Below you'll find maximum zone-centre phonon frequency without LO shift, density and volume per atom for 7 crystals that contain antimony. These are calculated values. I used VASP 6.6.1 with PW91.

| crystal | max. phonon at Γ, no LO shift (cm⁻¹) | density (g/cm³) | volume per atom (Å³) |
|---|---|---|---|
| InSb (zinc blende) | 165 | 5.4 | 36.4 |
| Bi5Sb3 (R3m) | 126 | 8.3 | 35.2 |
| AlSb (zinc blende) | 305 | 4.1 | 30.2 |
| GaSb (zinc blende) | 210 | 5.3 | 30.0 |
| SnSb (rock salt) | 72 | 6.7 | 29.7 |
| AlInSbAs (Pmm2) | 315 | 4.7 | 29.6 |
| AlGaSbAs (P3m1) | 343 | 4.5 | 27.0 |

There is a rough inverse trend. A higher density mostly comes with a lower maximum zone-centre phonon frequency without LO shift. Compare Bi5Sb3 with SnSb. Bi5Sb3 has a higher density (8.3 g/cm³ against 6.7 g/cm³). Its maximum zone-centre phonon frequency without LO shift, though, is higher: 126 cm⁻¹ against 72 cm⁻¹. The 3 crystals that contain aluminium have a mean density of 4.4 g/cm³. The others average 6.4 g/cm³. The highest density in the table belongs to Bi5Sb3 (8.3 g/cm³). The lowest belongs to AlSb (4.1 g/cm³). In AlSb 4.1 g/cm³, GaSb 5.3 g/cm³, InSb 5.4 g/cm³, one element is replaced by the next one down its group. Each step raises the density.